### Results for crystals that contain zirconium: elastic constant C44, minimum optical phonon frequency and bulk modulus

The table lists 8 crystals that contain zirconium with their elastic constant C44, minimum optical phonon frequency and bulk modulus. All values were calculated with PET-OMAD-S in UPET 0.3.1.

```
crystal           structure  C44 (GPa)  min. optical phonon at Γ (cm⁻¹)  bulk modulus (GPa)
ZrTiMoN3               I4mm       38.6                            71.09                 246
Zr2Ti2C3N              R-3m      178.9                           144.40                 231
Zr2Hf5C7             I4/mmm      120.4                            62.69                 223
PbZrO3     cubic perovskite       57.3                          −140.74                 159
Zr4P4C               I4/mmm        3.7                            28.43                  90
Zr3Hf            Cu3Au type       38.5                           108.22                  89
Zr2Al3Tl3             P-4m2       33.9                            61.52                  83
ZrCu2Bi2              P-3m1        8.1                            57.57                  42
```

Of all crystals in the table, ZrTiMoN3 has the highest bulk modulus and ZrCu2Bi2 the lowest. In general, a higher elastic constant C44 goes with a higher bulk modulus. An exception to the trend: Zr2Hf5C7 has a higher elastic constant C44 than ZrTiMoN3 (120.4 GPa against 38.6 GPa), but a lower bulk modulus (223 GPa against 246 GPa). Zr2Al3Tl3 and Zr4P4C also break the trend. Zr2Al3Tl3 has the higher elastic constant C44 (33.9 GPa against 3.7 GPa), but its bulk modulus is lower (83 GPa against 90 GPa). The phonon table lists imaginary frequencies as negative numbers. Such a frequency shows that the structure is not stable in this form.